Calculated band gaps for crystals that contain phosphorus

Below you'll find the band gaps of 12 crystals that contain phosphorus. Everything was calculated in the unnamed code at the HSE06 level. The structures themselves were relaxed beforehand with PBE. The mean atomic mass is fixed by the formula alone and isn't an output of the calculations.

\begin{tabular}{lrrr}
\hline
crystal & structure & band gap (eV) & mean atomic mass (u) \\
\hline
Ge3P4 & Fd-3m & 0.00 & 48.8 \\
Pd8PI & P-4 & 0.00 & 100.9 \\
Pt8PI & P-4 & 0.00 & 171.9 \\
In8PN7 & Cm & 0.00 & 65.5 \\
Al5Sb2P3 & R3m & 0.83 & 47.1 \\
AlGa4Sb3AsP & P1 & 0.98 & 77.7 \\
Zn3P2 & P4\_2/nmc & 1.17 & 51.6 \\
Al2Ga2As3P & R3m & 1.80 & 56.1 \\
Al5As2P3 & R3m & 1.98 & 37.8 \\
Mg2Zn2Si4P3N5 & P1 & 2.67 & 28.4 \\
In2PO5 & P-1 & 3.01 & 42.6 \\
Mn2P2O7 & C2/m & 4.41 & 25.8 \\
\hline
\end{tabular}

Crystals with a higher mean atomic mass mostly have a smaller band gap. AlGa4Sb3AsP and Ge3P4 don't follow the trend. The mean atomic mass of AlGa4Sb3AsP is 77.7 u, that of Ge3P4 48.8 u, yet AlGa4Sb3AsP has the larger band gap: 0.98 eV against 0.00 eV.